Calculations with r2SCAN in VASP 6.6.1 supply the density of states near the Fermi level, distance to the site's neighbours and substitution energy of the 10 point defects in crystals that contain germanium shown below.

```json
[
  {"crystal": "Ni2Ge", "crystal structure": "P6_3/mmc", "defect": "Pd-doped, cell of 36 atoms", "DOS within 0.4 eV of the Fermi level (states/eV per atom)": 0.554, "mean distance to neighbours (Å)": 2.60, "substitution energy (eV)": 0.329},
  {"crystal": "LaPd2Ge2", "crystal structure": "I4/mmm", "defect": "Sr-doped, cell of 25 atoms", "DOS within 0.4 eV of the Fermi level (states/eV per atom)": 0.549, "mean distance to neighbours (Å)": 3.36, "substitution energy (eV)": 0.895},
  {"crystal": "SrPd2Ge2", "crystal structure": "I4/mmm", "defect": "La-doped, cell of 25 atoms", "DOS within 0.4 eV of the Fermi level (states/eV per atom)": 0.529, "mean distance to neighbours (Å)": 3.41, "substitution energy (eV)": -0.679},
  {"crystal": "Hf2Ge", "crystal structure": "I4/mcm", "defect": "Ti-doped, cell of 24 atoms", "DOS within 0.4 eV of the Fermi level (states/eV per atom)": 0.398, "mean distance to neighbours (Å)": 3.18, "substitution energy (eV)": 0.296},
  {"crystal": "YAl2Ge2", "crystal structure": "P-3m1", "defect": "Sb-doped, cell of 30 atoms", "DOS within 0.4 eV of the Fermi level (states/eV per atom)": 0.310, "mean distance to neighbours (Å)": 2.72, "substitution energy (eV)": 0.813},
  {"crystal": "Sc3GeN2", "crystal structure": "P6_3/mmc", "defect": "As-doped, cell of 36 atoms", "DOS within 0.4 eV of the Fermi level (states/eV per atom)": 0.202, "mean distance to neighbours (Å)": 2.51, "substitution energy (eV)": 3.310},
  {"crystal": "Si2GeC", "crystal structure": "Pmm2", "defect": "Ga-doped, cell of 32 atoms", "DOS within 0.4 eV of the Fermi level (states/eV per atom)": 0.185, "mean distance to neighbours (Å)": 2.40, "substitution energy (eV)": 0.288},
  {"crystal": "Si4Ge3Sn", "crystal structure": "P3m1", "defect": "As-doped, cell of 32 atoms", "DOS within 0.4 eV of the Fermi level (states/eV per atom)": 0.157, "mean distance to neighbours (Å)": 2.49, "substitution energy (eV)": 0.531},
  {"crystal": "Si3Ge2C", "crystal structure": "P3m1", "defect": "Sn-doped, cell of 24 atoms", "DOS within 0.4 eV of the Fermi level (states/eV per atom)": 0.125, "mean distance to neighbours (Å)": 2.48, "substitution energy (eV)": 1.248},
  {"crystal": "Si4GeC3", "crystal structure": "Amm2", "defect": "As-doped, cell of 32 atoms", "DOS within 0.4 eV of the Fermi level (states/eV per atom)": 0.097, "mean distance to neighbours (Å)": 2.26, "substitution energy (eV)": -0.636}
]
```

Of the crystals in the table, La-doped SrPd2Ge2 has the largest distance to the site's neighbours, at 3.41 Å, and As-doped Si4GeC3 the smallest, at 2.26 Å. As a rule, the distance to the site's neighbours and the density of states near the Fermi level rise together in this table, although individual crystals may depart from this. An exception is found in La-doped SrPd2Ge2 and Pd-doped Ni2Ge. The distance to the site's neighbours of La-doped SrPd2Ge2 is larger (3.41 Å against 2.60 Å), but its density of states near the Fermi level, at 0.529 states/eV per atom, is lower than that of Pd-doped Ni2Ge, at 0.554 states/eV per atom. Of the crystals listed, 4 contain silicon. Their mean distance to the site's neighbours is 2.41 Å, compared with 2.96 Å for the others. Only neutral defects are treated, and the pure elements serve as the reservoirs with which atoms are exchanged.